All values below are calculated results, not measurements: elastic constant C11, elastic constant C13 and lattice parameter c of 6 crystals of space group P-6 that contain germanium, obtained with SevenNet-0 using SevenNet 0.13.0.

| crystal | C11 (GPa) | C13 (GPa) | c (Å) |
|---|---|---|---|
| Co3W3Si2Ge | 325 | 229.4 | 3.7028 |
| Ti3Ir3Si2Ge | 271 | 170.0 | 3.7995 |
| Ta3Co3SiGe2 | 223 | 168.4 | 3.8105 |
| Ti3Co3SiGe2 | 215 | 152.2 | 3.7736 |
| Hf3Co3SiGe2 | 214 | 146.6 | 3.8539 |
| Zr3Co3SiGe2 | 205 | 136.6 | 3.9282 |

Of all entries, Zr3Co3SiGe2 has the largest lattice parameter c, at 3.9282 Å. Co3W3Si2Ge has the smallest, at 3.7028 Å. Lattice parameter c and elastic constant C13 run against each other here: a larger lattice parameter c mostly comes with a lower elastic constant C13.

Ti3Ir3Si2Ge and Ti3Co3SiGe2 do not fit the tendency. The lattice parameter c of Ti3Ir3Si2Ge is larger (3.7995 Å against 3.7736 Å), while its elastic constant C13 is higher (170.0 GPa against 152.2 GPa). Lattice parameter c is not monotonic down the group: Ti3Co3SiGe2 3.7736 Å, Zr3Co3SiGe2 3.9282 Å, Hf3Co3SiGe2 3.8539 Å.